9 crystals of space group R3 that contain germanium are listed below with their elastic constant C33 and density. All values were calculated with PBEsol in the unnamed plane-wave code.

```
crystal	C33 (GPa)	density (g/cm³)
Mg2SiGeSe6	98	4.8
Mg2TiGeSe6	87	4.8
Mg2HfGeSe6	87	5.6
Cu2GeSnO6	269	6.7
Cd2GeSnO6	198	7.5
Co4SiGe3	341	8.6
Ru4Si3Ge	399	8.8
Ru4SiGe3	378	9.8
Ir4SiGe3	337	15.0
```

- Although Co4SiGe3 and Ir4SiGe3 are close in elastic constant C33 (341 GPa and 337 GPa), the density of Co4SiGe3 is 8.6 g/cm³ and that of Ir4SiGe3 is 15.0 g/cm³.
- A higher elastic constant C33 mostly goes with a higher density in this table.
- Ru4Si3Ge has a higher elastic constant C33 than Ir4SiGe3 (399 GPa against 337 GPa). Its density is nevertheless lower: 8.8 g/cm³ against 15.0 g/cm³.
- Averaged over the 3 crystals that contain selenium, the density is 5.1 g/cm³. Averaged over the others, it is 9.4 g/cm³.